Computed Fermi velocity and density of states near the Fermi level of selected crystals of three elements

Calculated values of Fermi velocity and density of states near the Fermi level for 8 crystals of three elements follow. Method: rev-vdW-DF2. Program: VASP 6.6.1. The structures used here were first relaxed with PBE+D3(BJ).

```
crystal,mean Fermi velocity (×10⁵ m/s),DOS within 0.2 eV of the Fermi level (states/eV per atom)
CuSbSe2 (P4mm),9.2,0.241
AlAgTe2 (Amm2),9.1,0.241
ZrTeSe (P3m1),4.2,0.262
ReSeS (R3m),3.5,0.685
TaAsI (P3m1),4.0,0.695
TaSbI (P3m1),4.1,0.723
TaBiI (P3m1),3.9,0.741
NbSeS (R3m),2.3,0.893
```

In most cases, the density of states near the Fermi level is lower where the Fermi velocity is higher. TaSbI runs against this: its Fermi velocity is higher than that of ReSeS (4.1 ×10⁵ m/s against 3.5 ×10⁵ m/s), yet its density of states near the Fermi level is higher (0.723 states/eV per atom against 0.685 states/eV per atom).

The highest Fermi velocity belongs to CuSbSe2, at 9.2 ×10⁵ m/s. The lowest Fermi velocity belongs to NbSeS, at 2.3 ×10⁵ m/s. Along TaAsI 4.0 ×10⁵ m/s, TaSbI 4.1 ×10⁵ m/s, TaBiI 3.9 ×10⁵ m/s, one element moves down its group, and the Fermi velocity goes up at some steps and down at others.